The table below lists elastic constant C33 and minimum optical phonon frequency for 7 crystals that contain aluminium, all calculated with PET-OMat-S in UPET.

\begin{tabular}{lrrr}
\hline
crystal & structure & C33 (GPa) & min. optical phonon at Γ (cm⁻¹) \\
\hline
Al4HgAs4Se & R3m & 130.2 & 28.0 \\
MnAl2Pt4Ru & R-3m & 193.5 & 47.2 \\
Al4InBN6 & P3m1 & 404.3 & 62.3 \\
Mg2AlCuSe4 & I-42m & 75.1 & 68.5 \\
TiAl2Cu & R3m & 246.2 & 86.5 \\
Al3AsP2 & I-4m2 & 116.6 & 103.1 \\
AlCo2Cu2 & I4/mmm & 160.8 & 163.2 \\
\hline
\end{tabular}

AlCo2Cu2 shows the highest minimum optical phonon frequency in the table (163.2 cm⁻¹), while Al4HgAs4Se shows the lowest (28.0 cm⁻¹). The minimum optical phonon frequency gives little guide to the elastic constant C33 here.